### Results for point defects in crystals that contain aluminium: defect formation energy and maximum gap near the Fermi level

You'll find 16 point defects in crystals that contain aluminium listed below together with their defect formation energy and maximum gap near the Fermi level, each calculated with PBEsol using Quantum ESPRESSO.

```
crystal	crystal structure	defect	defect formation energy (eV)	max. gap near the Fermi level (eV)
LiAlO2	P4_12_12	Al vacancy, cell of 31 atoms	13.2	4.188
LiAl5O8	Pmna	Al vacancy (site 3 of 3), cell of 27 atoms	12.3	4.338
Al2GaN3	Cmc2_1	N-on-Ga antisite, cell of 24 atoms	7.3	0.532
AlF3	Cmcm	F vacancy (site 1 of 4), cell of 23 atoms	6.8	4.891
LiAlSn2O6	R3	Li-on-Sn antisite (site 1 of 2), cell of 40 atoms	5.7	2.663
GaAlN2	P3m1	N vacancy (next to 4 Al), +1.6% biaxial strain in the (0001) plane, cell of 31 atoms	5.6	2.182
Al2Ga3InN6	Cm	N vacancy (next to 2 Al and 2 Ga), cell of 35 atoms	4.5	1.831
AlGaIn2N4	Pm	Al interstitial, cell of 33 atoms	4.1	0.751
Al2CuAgSe4	I-4	Al vacancy (site 1 of 2), cell of 31 atoms	3.4	1.015
Al5GaN6	P31m	Ga-on-Al antisite (site 1 of 2), cell of 36 atoms	1.8	3.594
MnAlInO4	Imma	O interstitial, cell of 29 atoms	1.4	0.514
ScAlN2	R-3m	O interstitial, cell of 29 atoms	1.1	1.123
NaLiAl2O4	C2/m	Na-on-Li antisite, cell of 32 atoms	0.8	5.564
AlBN2	P3m1	B-on-Al antisite, cell of 36 atoms	0.0	4.093
AlGa5As4P2	R3	Al-on-Ga antisite (next to 4 As), cell of 24 atoms	-0.2	0.851
AlGa5N6	Cm	Al-on-Ga antisite (site 3 of 5), cell of 24 atoms	-1.7	2.333
```

I can't see any clear relation between maximum gap near the Fermi level and defect formation energy in this table. Averaged over the 4 crystals that contain lithium, the maximum gap near the Fermi level is 4.188 eV. For the others it is 1.976 eV.